### Crystals of space group Imm2: effective hole mass, effective electron mass and minimum direct gap

LDA calculations in SIESTA supplied the effective hole mass, effective electron mass and minimum direct gap of the 6 crystals of space group Imm2 in the following table. Before these calculations, all structures were relaxed with r2SCAN. Only the mean atomic mass is not a computed value. It is given by the formula of each crystal.

| crystal | hole mass (mₑ) | electron mass (mₑ) | minimum direct gap (eV) | mean atomic mass (u) |
|---|---|---|---|---|
| Al5SbAs4 | 0.336 | 0.32 | 0.90 | 55.6 |
| GaIn4P5 | 0.128 | 0.05 | 0.63 | 68.4 |
| AgAu3Bi4O8 | 1.578 | 0.36 | 1.47 | 103.9 |
| Al4GaP4N | 0.423 | 0.20 | 0.60 | 31.6 |
| GaBiTeS2 | 1.308 | 0.84 | 1.17 | 94.1 |
| Mg2Zn3O5 | 1.198 | 0.25 | 1.59 | 32.5 |

The effective electron mass and the effective hole mass broadly go together: crystals whose effective electron mass is larger mostly have a larger effective hole mass. The tendency fails for Al5SbAs4 relative to Al4GaP4N: the effective electron mass is larger for Al5SbAs4 (0.32 mₑ, as against 0.20 mₑ), whereas the effective hole mass is smaller (0.336 mₑ, as against 0.423 mₑ). No crystal in the table exceeds AgAu3Bi4O8 in effective hole mass (1.578 mₑ), and none falls below GaIn4P5 (0.128 mₑ).